## Effective hole mass, mean nearest-neighbour distance and electronic permittivity of crystals that contain fluorine

For this exercise we computed the effective hole mass, mean nearest-neighbour distance and electronic permittivity of 6 crystals that contain fluorine with PBEsol, using VASP, and collected the results in the following table.

| crystal | structure | hole mass (mₑ) | mean nearest-neighbour distance (Å) | electronic relative permittivity |
|---|---|---|---|---|
| SrPbF4 | R-3m | 4.707 | 2.506 | 2.835 |
| CsKH2F4 | I422 | 2.916 | 1.596 | 2.039 |
| Li3HF2 | C2/c | 2.353 | 1.993 | 2.492 |
| LiZnAlF6 | P312 | 1.950 | 1.862 | 2.252 |
| CsF | rock salt | 1.812 | 2.979 | 2.417 |
| Ca2Cl3F | Pn-3m | 0.897 | 2.776 | 3.022 |

The mean nearest-neighbour distance is largest for CsF, at 2.979 Å, and smallest for CsKH2F4, at 1.596 Å. If you plot the mean nearest-neighbour distance against the electronic permittivity, most points follow a rising trend, so a higher electronic permittivity usually means a larger mean nearest-neighbour distance. Not every pair follows the trend. Compare SrPbF4 and CsF: the electronic permittivity is 2.835 for SrPbF4 and 2.417 for CsF, while the mean nearest-neighbour distance is 2.506 Å and 2.979 Å, so here the mean nearest-neighbour distance is smaller for the crystal whose electronic permittivity is higher.